# Work function and density of states near the Fermi level of films with (110) faces from calculation

Here you find 13 films with (110) faces with their work function and density of states near the Fermi level, each calculated with optB86b-vdW in VASP 6.6.1. You start from structures that were already relaxed with PBE.

\begin{tabular}{lrrrr}
\hline
crystal & crystal structure & film & work function (eV) & DOS within 0.2 eV of the Fermi level (states/eV per atom) \\
\hline
W(110) & – & 11 Å, W at the surface & 5.0 & 0.7 \\
AlNi(110) & CsCl type & 10.2 Å & 4.9 & 0.5 \\
Fe3Ni5Cu2(110) & – & 9 Å, Cu at the surface & 4.9 & 0.9 \\
TaNbRu2(110) & P4/mmm & 8.7 Å & 4.8 & 1.0 \\
Al2NiCu(110) & P4/mmm & 6.2 Å & 4.8 & 0.4 \\
Mo(110) & bcc & 13.4 Å & 4.7 & 0.8 \\
AlFe(110) & CsCl type & 10.2 Å & 4.7 & 1.1 \\
Mn2Fe3Ni5(110) & – & 9 Å, Mn at the surface & 4.6 & 0.9 \\
WSiGe(110) & I4mm & 13.9 Å & 4.5 & 0.6 \\
TiVSi4(110) & F222 & 8.1 Å & 4.3 & 0.7 \\
TiPd(110) & Pmma & 9.6 Å & 4.3 & 1.2 \\
ZrC(110) & rock salt & 5.0 Å & 3.7 & 0.5 \\
ScCu(110) & CsCl type & 9.2 Å & 3.7 & 1.0 \\
\hline
\end{tabular}

Of all entries, TiPd(110) shows the highest density of states near the Fermi level (1.2 states/eV per atom) and Al2NiCu(110) the lowest (0.4 states/eV per atom). Knowing the density of states near the Fermi level of a crystal here tells you little about its work function. Split the table into the 3 crystals that contain iron and the rest. The mean density of states near the Fermi level is 1.0 states/eV per atom in the first group and 0.7 states/eV per atom in the second.